# Volume per atom, Drude plasma energy and phonon-limited resistivity at 300 K for a set of crystals of space group R-3m

For each of 12 crystals of space group R-3m, volume per atom, Drude plasma energy and phonon-limited resistivity at 300 K are given. These were obtained with PBEsol, run in the unnamed plane-wave code.

```
crystal  volume per atom (Å³)  Drude plasma energy (eV)  resistivity from phonons at 300 K (μΩ cm)
RhIr                   13.768                     9.842                                        5.2
ZrHfN2                 11.605                     8.227                                       12.7
Ag2Sn                  19.462                     7.960                                        8.6
Ga2SbP                 19.682                     7.860                                       22.7
AlPt                   14.678                     7.063                                        5.1
Al2SbP                 19.267                     6.657                                       18.5
Li3Ga2                 14.646                     5.680                                       11.6
Ta3C2                  12.530                     5.129                                       13.3
Nb2GaC                 14.307                     4.895                                       24.6
TiVC2                   9.261                     4.761                                       22.8
Hf2InC                 17.194                     4.132                                       12.3
Y2C                    22.306                     2.615                                       49.6
```

The volume per atom ranges from 9.261 Å³ for TiVC2 to 22.306 Å³ for Y2C. The volume per atom and the Drude plasma energy appear unrelated here.